Below you'll find degree of spin polarisation near the Fermi level, net spin moment per atom and formation energy for 10 crystals of space group Cmmm. These are calculated values. I used GPAW with PBE. I didn't calculate the mean atomic mass. It's taken from the formula of each crystal.

| crystal | degree of spin polarisation (%) | net moment per atom (μB) | formation energy (eV/atom) | mean atomic mass (u) |
|---|---|---|---|---|
| IrSnO4 | 7 | 0.088 | -1.1279 | 62 |
| TaNiO4 | 18 | 0.194 | -1.8393 | 51 |
| CsKFe4As4 | 66 | 0.317 | -0.2649 | 70 |
| CrSnS4 | 70 | 0.352 | -0.2943 | 50 |
| CoNiPd2 | 77 | 0.846 | 0.0570 | 83 |
| Co2NiPt | 71 | 1.139 | -0.0222 | 93 |
| Fe5NiPt2 | 53 | 1.881 | -0.1105 | 91 |
| Fe3Co2Pt | 70 | 2.044 | -0.0465 | 80 |
| MnFe6Pt | 16 | 2.140 | 0.0091 | 73 |
| Fe4Co3Pt | 69 | 2.146 | -0.0583 | 74 |

Crystals with a higher formation energy mostly have a higher mean atomic mass as well. It's a tendency, not a rule. The trend breaks for MnFe6Pt and Fe5NiPt2. Their formation energies are 0.0091 eV/atom and -0.1105 eV/atom, their mean atomic masses 73 u and 91 u. So MnFe6Pt has the higher formation energy but a lower mean atomic mass. There is a further exception in CoNiPd2 and Co2NiPt. CoNiPd2 has the higher formation energy (0.0570 eV/atom against -0.0222 eV/atom), but its mean atomic mass of 83 u is lower than the 93 u of Co2NiPt. The 5 crystals that contain platinum have a mean formation energy of -0.0457 eV/atom. The others average -0.6939 eV/atom.